# Calculated density and mean nearest-neighbour distance for crystals of space group P-6

What you see in the table are the density and mean nearest-neighbour distance of 6 crystals of space group P-6, calculated with PET-OMat-S+D3(BJ) using UPET 0.3.1. Unlike the other columns, the mean atomic mass is fixed by the formula alone.

```json
[
  {"crystal": "Si4PbC7", "density (g/cm³)": 4.297, "mean atomic mass (u)": 33.63, "mean nearest-neighbour distance (Å)": 1.6963},
  {"crystal": "Hf3Si3N8", "density (g/cm³)": 6.479, "mean atomic mass (u)": 52.27, "mean nearest-neighbour distance (Å)": 1.8280},
  {"crystal": "V3In3N8", "density (g/cm³)": 4.884, "mean atomic mass (u)": 43.52, "mean nearest-neighbour distance (Å)": 1.8562},
  {"crystal": "Ti3Si3N8", "density (g/cm³)": 3.336, "mean atomic mass (u)": 24.28, "mean nearest-neighbour distance (Å)": 1.7890},
  {"crystal": "Sr6AlInN6", "density (g/cm³)": 4.537, "mean atomic mass (u)": 53.68, "mean nearest-neighbour distance (Å)": 2.2337},
  {"crystal": "Zr3Si3N8", "density (g/cm³)": 4.142, "mean atomic mass (u)": 33.57, "mean nearest-neighbour distance (Å)": 1.8340}
]
```

As a rough pattern, crystals with a higher density also tend to have a higher mean atomic mass, though not every pair follows it. Hf3Si3N8 and Sr6AlInN6 go against the trend. Hf3Si3N8 has the higher density of the two (6.479 g/cm³ versus 4.537 g/cm³), but its mean atomic mass of 52.27 u is lower than the 53.68 u we get for Sr6AlInN6. Why is Sr6AlInN6 less dense than Hf3Si3N8 when its atoms are heavier? They take up more room (19.6 Å³ per atom against 13.4 Å³), and density is mean atomic mass over volume per atom. That fully accounts for it. If you scan the density column, the top value belongs to Hf3Si3N8 with 6.479 g/cm³ and the bottom value to Ti3Si3N8 with 3.336 g/cm³. Going down a group gives a clean trend here: Ti3Si3N8 3.336 g/cm³, Zr3Si3N8 4.142 g/cm³, Hf3Si3N8 6.479 g/cm³. The density goes up each time.